I ran 13 crystals that contain bromine through GPAW 26.7.0 at the LDA level. The table gives their band gap, formation energy and mean nearest-neighbour distance.

```
crystal              band gap (eV)  formation energy (eV/atom)  mean nearest-neighbour distance (Å)
Ca4SiI3Br (P-43m)              0.5                      −1.231                                 2.97
Cu2AsBr (R3m)                  0.0                      −0.053                                 2.30
Ca4SiI2Br2 (P-42m)             0.3                      −1.313                                 2.94
La2BrNF2 (P-6m2)               1.6                      −2.959                                 2.49
Cd2AsBr (R3m)                  0.0                      −0.338                                 2.59
Zn2AsBr (P3m1)                 0.0                      −0.384                                 2.40
Ca4SiBr4 (P-43m)               0.4                      −1.487                                 2.87
Cs2Ge2I2Br3Cl (P1)             0.2                      −1.348                                 2.85
K2IBr (C2/m)                   3.8                      −1.881                                 3.25
MoPBr (P6_3mc)                 0.0                      −0.438                                 2.47
Mg2PbSbBr3 (P4/mmm)            0.0                      −0.984                                 2.87
Mg2BiBr (R3m)                  0.0                      −0.568                                 2.75
Cu2BrN (C2)                    0.0                       0.259                                 2.04
```

- Cu2BrN has the highest formation energy, at 0.259 eV/atom. La2BrNF2 has the lowest, at −2.959 eV/atom.
- Crystals with a higher formation energy mostly have a smaller band gap. It's a tendency, not a rule.
- Cs2Ge2I2Br3Cl and Ca4SiI3Br are a counterexample. With −1.231 eV/atom against −1.348 eV/atom, Ca4SiI3Br has the higher formation energy. But its band gap is larger: 0.5 eV, against 0.2 eV for Cs2Ge2I2Br3Cl.
- The mean formation energy is −0.258 eV/atom for the 3 crystals that contain arsenic. For all others it is −1.195 eV/atom.

Band gaps from LDA are usually smaller than measured ones.